Results for films that contain germanium: work function and density of states near the Fermi level

For 10 films that contain germanium, the work function and density of states near the Fermi level were calculated with PBEsol using GPAW and are given below.

```
crystal         crystal structure                     film  work function (eV)  DOS within 0.2 eV of the Fermi level (states/eV per atom)
HfMnGe(10-10)               P-62m                   11.3 Å                 3.8                                                       0.88
SiGeSn(001)                  C2/m         16.0 Å, H-capped                 4.1                                                       0.04
TiSiGe(100)                  C2/c                    6.4 Å                 4.3                                                       0.64
Si3Ge3PbC(010)                 Cm                   11.5 Å                 4.4                                                       0.30
TiNiGe2(100)               Pmn2_1                    5.8 Å                 4.5                                                       0.79
W2SiGe(11-20)               P-6m2                    9.4 Å                 4.6                                                       0.55
GeSn2(110)                      –  12 Å, Ge at the surface                 4.7                                                       0.68
Pt5Si4Ge(110)                   –   8 Å, Ge at the surface                 4.7                                                       0.46
Si2GeC(11-20)                 R3m                    7.0 Å                 4.7                                                       0.23
Ge3Pb(11-20)                 P3m1                    6.3 Å                 4.8                                                       0.47
```

Among these crystals, the density of states near the Fermi level of HfMnGe(10-10) is highest, at 0.88 states/eV per atom. That of SiGeSn(001) is lowest, at 0.04 states/eV per atom. Across these crystals, the work function does not follow the density of states near the Fermi level in any evident way. For the 6 crystals that contain silicon, the density of states near the Fermi level averages 0.37 states/eV per atom, compared with 0.71 states/eV per atom for the rest.